For 10 crystals that contain boron the table gives volume per atom, maximum atomic spin moment and formation energy. The numbers were calculated with PBE, run in VASP 6.6.1. The mean atomic mass column comes from the formula alone, not from the calculations.

```
crystal      structure  volume per atom (Å³)  mean atomic mass (u)  max. spin moment of an atom (μB)  formation energy (eV/atom)
Mn9Ge4B2         I-42m                 11.79                    54                              2.47                       -0.18
YCo4B4        P4_2/nmc                  9.70                    41                              0.00                       -0.51
YFe2GeB           Cmcm                 14.35                    57                              1.23                       -0.37
Co3B             P-3m1                  9.56                    47                              1.67                        0.04
CoB12C2           R-3m                  7.62                    14                              1.66                        0.08
La3Ni8B6          Fmmm                 12.30                    56                              0.00                       -0.34
Zn6Cr6B          Fd-3m                 13.40                    55                              2.65                        0.20
MnRu10Mo5B4       P4/m                 12.77                    79                              3.23                       -0.15
MnCrB8            P2/m                  7.31                    19                              0.65                       -0.30
Al3Co4B2        P4/mmm                 10.16                    38                              0.51                       -0.44
```

The mean maximum atomic spin moment is 2.12 μB for the 3 crystals that contain manganese and 1.10 μB for all the others. On the whole, the crystals with a higher formation energy are also the ones with a larger maximum atomic spin moment. The trend fails for CoB12C2 and Mn9Ge4B2. CoB12C2 leads in formation energy, 0.08 eV/atom to -0.18 eV/atom, and yet its maximum atomic spin moment of 1.66 μB is smaller than the 2.47 μB of Mn9Ge4B2.